## Table of maximum shift of a host atom and outward shift of the neighbours for cadmium vacancies

The table below lists the maximum shift of a host atom and outward shift of the neighbours of 12 cadmium vacancies, calculated with PBEsol in GPAW 26.7.0.

| crystal | crystal structure | defect | max. shift of a host atom (Å) | mean outward shift of neighbours (Å) |
|---|---|---|---|---|
| Al2CdSe4 | spinel | Cd vacancy, cell of 27 atoms | 0.08 | −0.07 |
| CdSe2 | Pa-3 | Cd vacancy, cell of 23 atoms | 0.09 | −0.08 |
| CdAu | R-3m | Cd vacancy, cell of 31 atoms | 0.10 | −0.06 |
| In2CdO4 | spinel | Cd vacancy, cell of 27 atoms | 0.11 | 0.11 |
| ZnCdO2 | P4/mmm | Cd vacancy, cell of 31 atoms | 0.13 | 0.05 |
| Li2CdGe | Heusler | Cd vacancy, cell of 31 atoms | 0.20 | −0.20 |
| MgCdF4 | Cmmm | Cd vacancy, +1.5% biaxial strain in the (010) plane, cell of 23 atoms | 0.24 | 0.12 |
| Cd2SeS | R3m | Cd vacancy (next to 3 S and 1 Se), cell of 27 atoms | 0.24 | −0.10 |
| MnCd4S5 | R3m | Cd vacancy (site 4 of 4), cell of 29 atoms | 0.25 | −0.12 |
| ZnCdTe2 | P-4m2 | Cd vacancy, cell of 31 atoms | 0.30 | −0.29 |
| Cd3Te2Se | I-4m2 | Cd vacancy (next to 4 Te), cell of 29 atoms | 0.34 | −0.34 |
| Cd2TeS | R3m | Cd vacancy (next to 1 S and 3 Te), cell of 27 atoms | 0.46 | −0.37 |

On the whole, the outward shift of the neighbours falls as the maximum shift of a host atom rises: where the maximum shift of a host atom is larger, the outward shift of the neighbours is mostly smaller. Not every pair fits. Take the Cd vacancy in MgCdF4 (maximum shift of a host atom 0.24 Å, outward shift of the neighbours 0.12 Å) and the Cd vacancy in CdSe2 (maximum shift of a host atom 0.09 Å, outward shift of the neighbours −0.08 Å): the Cd vacancy in MgCdF4 has the larger maximum shift of a host atom, yet its outward shift of the neighbours is larger.

A further exception appears when the Cd vacancy in In2CdO4 is compared with the Cd vacancy in Al2CdSe4. The maximum shift of a host atom of the Cd vacancy in In2CdO4 is larger, at 0.11 Å versus 0.08 Å, while the outward shift of the neighbours of the Cd vacancy in In2CdO4 is larger, at 0.11 Å versus −0.07 Å. The largest maximum shift of a host atom in the table belongs to the Cd vacancy in Cd2TeS and the smallest maximum shift of a host atom to the Cd vacancy in Al2CdSe4.